Calculations with PBE, run in CP2K, supplied the band gap and surface energy of the 6 films with (110) faces that contain phosphorus collected in the table below.

```
crystal         crystal structure    film  band gap (eV)  surface energy (J/m²)
LuNiP(110)           half-Heusler   6.1 Å            0.0                    1.5
TaAsP(110)                   C2/m  12.3 Å            0.0                    1.4
Nb4PBr(110)                  P4mm   4.8 Å            0.0                    1.0
AlP(110)              zinc blende  15.6 Å            1.3                    0.9
GaP(110)              zinc blende   3.9 Å            1.9                    0.6
Li3PSe2S2(110)               Fmm2   5.8 Å            2.2                    0.3
```

Broadly speaking, a higher surface energy goes hand in hand with a smaller band gap in this table.